What follows are 13 crystals of two elements with their c-axis Drude plasma energy, shear modulus and elastic constant C11. Every value comes from our own PBEsol calculations in the unnamed plane-wave code.

| crystal | c-axis Drude plasma energy (eV) | shear modulus (GPa) | C11 (GPa) |
|---|---|---|---|
| YC2 (P6/mmm) | 6.97 | 113.7 | 294 |
| VAu (P4/nmm) | 3.28 | 41.7 | 215 |
| Al2Mo (P6/mmm) | 5.19 | 73.0 | 253 |
| W2P3 (P-6m2) | 2.32 | 97.9 | 282 |
| TiIr3 (I4/mmm) | 5.15 | 188.5 | 495 |
| PtRu5 (P-6m2) | 5.92 | 170.5 | 590 |
| CaPd5 (P6/mmm) | 5.81 | 60.9 | 206 |
| Rh5Mo (P-62m) | 6.35 | 138.1 | 506 |
| InAu2 (I4/mcm) | 7.68 | 32.1 | 170 |
| Cu2Ir (CdI2 type) | 5.99 | 97.6 | 423 |
| TaN (wurtzite) | 2.29 | 70.8 | 331 |
| Ta2Ni (I4/mcm) | 4.38 | 90.6 | 350 |
| Pd5Mo (P-62m) | 3.08 | 65.4 | 341 |

Do not look for a trend between the shear modulus and the c-axis Drude plasma energy here, because the table does not show one. The shear modulus barely differs between W2P3 (97.9 GPa) and Cu2Ir (97.6 GPa). The c-axis Drude plasma energy does: 2.32 eV against 5.99 eV.